Films that contain oxygen: ionisation energy and minimum direct gap

We calculated the ionisation energy and minimum direct gap of 13 films that contain oxygen. The method was PBE+D3(BJ). The program was SIESTA 5.4.2. The results are collected in the table below. Keep in mind how the structures were prepared. They were relaxed earlier with PBEsol.

```
crystal           crystal structure    film  ionisation energy (eV)  minimum direct gap (eV)
Ba2CaB2O6(100)                 C2/m   4.2 Å                    3.19                    2.528
Si3GeO8(001)                   Immm   9.1 Å                    7.46                    2.198
SiO2(001)                  P4_12_12  21.1 Å                    8.09                    4.063
GeO2(100)                    rutile   8.9 Å                    8.24                    2.081
AlInCu2O4(10-10)              P-3m1   5.3 Å                    5.00                    1.303
LiAlO2(11-20)                  R-3m  14.0 Å                    5.82                    3.697
SiGeN2O(100)                   P2_1  14.4 Å                    6.74                    3.099
CdO(10-10)                 wurtzite   6.3 Å                    5.89                    0.738
MgZnO2(11-20)                   R3m   4.9 Å                    5.12                    2.353
La2S2O(010)                    Pnma   8.1 Å                    4.15                    2.230
SnO2(0001)                   P3_121   6.3 Å                    7.68                    1.559
ZnSnO3(001)                    C2/m  17.7 Å                    7.46                    1.399
GeSnO4(100)                    Cmmm  12.9 Å                    7.84                    0.733
```

We looked for a connection between the minimum direct gap and the ionisation energy. In this table, none is clearly visible. The minimum direct gap is largest for SiO2(001). Its value is 4.063 eV. The minimum direct gap is smallest for GeSnO4(100). Its value is 0.733 eV. Some crystals contain silicon. There are 3 of them. On average, their minimum direct gap is 3.120 eV. For the others, the average is 1.862 eV. Si3GeO8(001) and La2S2O(010) make an instructive pair. The minimum direct gap is 2.198 eV for Si3GeO8(001) and 2.230 eV for La2S2O(010). The ionisation energy, however, is 7.46 eV for Si3GeO8(001) and 4.15 eV for La2S2O(010).